Calculated density, volume per atom and formation energy of crystals that contain selenium

Below are the density, volume per atom and formation energy of 8 crystals that contain selenium, as calculated using MACE-MPA-0 in MACE.

\begin{tabular}{lrrrr}
\hline
crystal & structure & density (g/cm³) & volume per atom (Å³) & formation energy (eV/atom) \\
\hline
LaMo6Se8 & R-3 & 6.921 & 21.54 & -0.76 \\
Zn4Hg4Se3S5 & Cm & 6.121 & 24.77 & -0.45 \\
CaZrAu2Se4 & I-4m2 & 7.026 & 24.85 & -0.81 \\
ZnIn2Se4 & spinel & 5.633 & 25.73 & -0.55 \\
Ge4Te3Se & R3m & 5.713 & 27.33 & -0.14 \\
Mg3Cd3Se4S2 & Cm & 3.990 & 27.41 & -0.97 \\
GaInAg2Se4 & Ama2 & 5.361 & 27.73 & -0.39 \\
Sr2Zr2TeSe5 & Amm2 & 4.788 & 30.52 & -1.42 \\
\hline
\end{tabular}

Of the crystals listed, CaZrAu2Se4 has the highest density (7.026 g/cm³) and Mg3Cd3Se4S2 the lowest (3.990 g/cm³). Broadly, volume per atom and density move in opposite directions: where the volume per atom is larger, the density is usually lower. CaZrAu2Se4 and LaMo6Se8 are an exception: the volume per atom of CaZrAu2Se4 is larger (24.85 Å³ against 21.54 Å³), but its density of 7.026 g/cm³ is higher than that of LaMo6Se8 (6.921 g/cm³). A similar volume per atom does not guarantee a similar density. Mg3Cd3Se4S2 (27.41 Å³) and GaInAg2Se4 (27.73 Å³) have densities of 3.990 g/cm³ and 5.361 g/cm³ respectively.